Each row holds one of 12 single layers. The columns give the band gap and ionisation energy, calculated with SCAN in VASP. The crystal structures had been relaxed with PBE before these calculations.

| crystal | band gap (eV) | ionisation energy (eV) |
|---|---|---|
| Pb4SO3 | 1.8 | 4.4 |
| CdSiCl6 | 4.3 | 8.0 |
| Sn2BrN | 0.8 | 5.6 |
| MgHgCl4 | 2.9 | 8.0 |
| BiI3 | 2.8 | 6.9 |
| CdSnCl6 | 3.4 | 8.4 |
| ZrPtS4 | 1.1 | 6.4 |
| Ga2In4Se3S3 | 1.8 | 6.3 |
| PbS | 1.5 | 4.4 |
| BiCl3 | 3.6 | 8.2 |
| CdGeCl6 | 2.9 | 8.1 |
| BiBr3 | 3.2 | 7.6 |

The band gap and the ionisation energy tend to rise together. Where the band gap is larger, the ionisation energy is mostly higher too. Against the trend, the ionisation energy of Pb4SO3 is lower than that of ZrPtS4, at 4.4 eV against 6.4 eV. This holds although the band gap of Pb4SO3 is larger, at 1.8 eV against 1.1 eV. Likewise, CdSiCl6 runs against the tendency when compared with CdSnCl6. Its band gap of 4.3 eV is larger than the 3.4 eV of CdSnCl6. Its ionisation energy of 8.0 eV is lower than the 8.4 eV of CdSnCl6. For the 4 crystals that contain sulfur, the ionisation energy averages 5.4 eV. For all others it averages 7.6 eV.